The effective electron mass and minimum direct gap of crystals that contain hafnium

This table holds calculated values of the effective electron mass and minimum direct gap for 9 crystals that contain hafnium, obtained with WC in GPAW 26.7.0. The crystal structures come from an earlier relaxation with PBEsol. The formula fixes the mean atomic mass, so this column does not depend on the calculations.

| crystal | structure | mean atomic mass (u) | electron mass (mₑ) | minimum direct gap (eV) |
|---|---|---|---|---|
| HfSiGePbO8 | Imm2 | 51.2 | 0.222 | 0.8 |
| HfZn2SnO6 | R3 | 52.4 | 0.283 | 2.6 |
| HfSiGeSnO8 | Imm2 | 43.8 | 0.307 | 2.0 |
| Ca2HfPbO6 | I4/m | 56.2 | 0.418 | 2.3 |
| KYHf2S6 | Amm2 | 67.7 | 0.479 | 1.2 |
| HfTiSn2O8 | C2/m | 49.3 | 0.511 | 2.0 |
| HfZnCu2Se4 | I-4 | 85.9 | 0.511 | 1.3 |
| Hf3SnSe8 | P-4 | 107.2 | 0.572 | 1.5 |
| HfO2 | P3_121 | 70.2 | 0.823 | 4.8 |

The effective electron mass is largest for HfO2, at 0.823 mₑ, and smallest for HfSiGePbO8, at 0.222 mₑ. Where the mean atomic mass is higher, the effective electron mass is mostly larger too. An exception is Ca2HfPbO6: its mean atomic mass of 56.2 u is higher than that of HfTiSn2O8 (49.3 u), while its effective electron mass of 0.418 mₑ is smaller than that of HfTiSn2O8 (0.511 mₑ).